# Summary of surface energy and mean nearest-neighbour distance in films that contain tungsten

Using UPET 0.3.1 with PET-MAD-S 1.6, we computed the surface energy and mean nearest-neighbour distance of 10 films that contain tungsten. The table summarizes the results.

| crystal | crystal structure | film | surface energy (J/m²) | mean nearest-neighbour distance (Å) |
|---|---|---|---|---|
| WPb2(0001) | P6_222 | 12.6 Å | 0.5 | 2.874 |
| VWN2(10-10) | P-3m1 | 4.9 Å | 2.2 | 2.023 |
| WN(11-20) | WC type | 4.3 Å | 2.2 | 2.097 |
| NbWSi2Ge2(100) | C2/m | 12.2 Å | 1.6 | 2.585 |
| Ta2W2Mo(010) | Fmm2 | 4.6 Å | 3.0 | 2.640 |
| TaW2(10-10) | P-3m1 | 7.9 Å | 3.6 | 2.596 |
| WMo(110) | CsCl type | 17.9 Å | 3.2 | 2.699 |
| NbW2(10-10) | CdI2 type | 3.9 Å | 3.4 | 2.487 |
| WPbS4(001) | I4_1/a | 3.9 Å | 0.2 | 2.319 |
| WMoSi2Ge2(100) | C2/m | 16.2 Å | 1.6 | 2.588 |

Of all entries, TaW2(10-10) has the highest surface energy, at 3.6 J/m², and WPbS4(001) the lowest, at 0.2 J/m². No clear link between surface energy and mean nearest-neighbour distance appears in these data.